# Crystals that contain antimony: formation energies

Here are formation energies for 8 crystals that contain antimony. None of these are measured. They were calculated with PBEsol in Quantum ESPRESSO 7.5. Unlike the other columns, the mean atomic mass is not computed. The formula gives it.

```
crystal,structure,mean atomic mass (u),formation energy (eV/atom)
AlSb6As3P4,R3m,79.0,0.121
Mn2NiAgSb2,R3m,86.7,0.082
B7Sb3P4,R3m,40.3,0.063
B5SbAs2P2,R3m,38.8,-0.026
Al5In3Sb8,P3m1,90.8,-0.081
In5Sb4As,R3m,113.6,-0.088
Sc6FeSb2,P-62m,63.2,-0.620
Al4Ga4SbN7,Pm,37.9,-0.737
```

The highest formation energy in the table belongs to AlSb6As3P4. The lowest belongs to Al4Ga4SbN7. Knowing the mean atomic mass of a crystal here does not help to guess its formation energy. The mean formation energy is 0.053 eV/atom for the 3 crystals that contain phosphorus, and -0.289 eV/atom for the others.